# Work function and density of states near the Fermi level of films with (010) faces from calculation

For 12 films with (010) faces, the following table gives the work function and density of states near the Fermi level. These values come from calculations with LDA, carried out in SIESTA 5.4.2. It should be kept in mind that the geometries come from a prior relaxation with PBE.

| crystal | crystal structure | film | work function (eV) | DOS within 0.2 eV of the Fermi level (states/eV per atom) |
|---|---|---|---|---|
| CoReP(010) | Pnma | 7.6 Å | 5.2 | 0.948 |
| PdPtSi2(010) | – | 7 Å, Pd at the surface | 4.9 | 0.384 |
| TaMo(010) | Cmmm | 14.0 Å | 4.5 | 0.784 |
| CoCuSi2(010) | Pmc2_1 | 11.5 Å | 4.1 | 0.502 |
| W5Mo(010) | Cmmm | 20.2 Å | 4.7 | 0.594 |
| TaWMo2(010) | Cmm2 | 4.6 Å | 4.5 | 0.994 |
| Ta2NbCN2(010) | Amm2 | 9.2 Å | 4.5 | 0.503 |
| TaNb3O8(010) | Cmmm | 7.0 Å | 4.4 | 0.550 |
| Ta2AsP(010) | Imm2 | 6.8 Å | 4.8 | 0.511 |
| NbSn2(010) | Fddd | 7.4 Å | 4.2 | 0.717 |
| TiPtSi2(010) | Pmc2_1 | 18.7 Å | 4.8 | 0.571 |
| Ba2AlAs(010) | – | 8 Å, Al at the surface | 2.0 | 0.931 |

TaWMo2(010) stands out with a density of states near the Fermi level of 0.994 states/eV per atom, the highest in the table, while the density of states near the Fermi level of PdPtSi2(010), at 0.384 states/eV per atom, is the lowest. In this table, the work function and the density of states near the Fermi level show no clear relation to each other. If we separate out the 3 crystals that contain silicon, their mean density of states near the Fermi level is 0.486 states/eV per atom, while the others average 0.726 states/eV per atom.